# Crystals that contain cadmium: shear modulus, Debye temperature and elastic constant C11

For 16 crystals that contain cadmium, shear modulus, Debye temperature and elastic constant C11 were calculated with PBEsol in VASP 6.6.1, and the table gives the results.

| crystal | structure | shear modulus (GPa) | elastic Debye temperature (K) | C11 (GPa) |
|---|---|---|---|---|
| MgGa4CdO8 | F-43m | 65 | 498.4 | 223 |
| Cs2CdPbH6 | Fm-3m | 21 | 243.4 | 56 |
| CdSe | rock salt | 31 | 244.5 | 125 |
| Cd2Rh | P4/mmm | 46 | 278.1 | 186 |
| Mg2Cd3Se5 | I-4m2 | 15 | 198.3 | 76 |
| MgCdSe2 | P-4m2 | 15 | 203.7 | 76 |
| InCd2CuS4 | I-42m | 21 | 248.4 | 83 |
| MgCdSnS3 | P3m1 | 33 | 322.3 | 116 |
| K2CdCl4 | I4/mmm | 9 | 199.2 | 45 |
| MgCdHgTe3 | P3m1 | 13 | 154.7 | 62 |
| CdAg2Au | P-3m1 | 29 | 197.2 | 156 |
| CdSn3S4 | Pm-3m | 28 | 267.5 | 145 |
| MgZnCd2S4 | P3m1 | 20 | 260.0 | 89 |
| Be2Cd2TeSe3 | P3m1 | 22 | 236.7 | 81 |
| CdCN2 | I-42d | 12 | 233.9 | 51 |
| Zn3Cd2Se2S3 | R3m | 23 | 254.7 | 96 |

The Debye temperature is highest for MgGa4CdO8 and lowest for MgCdHgTe3. Crystals with a higher Debye temperature mostly have a higher shear modulus as well. MgZnCd2S4 and CdAg2Au go against this tendency. The Debye temperature of MgZnCd2S4 is 260.0 K and that of CdAg2Au is 197.2 K, but the shear modulus of MgZnCd2S4, 20 GPa, is lower than that of CdAg2Au, 29 GPa.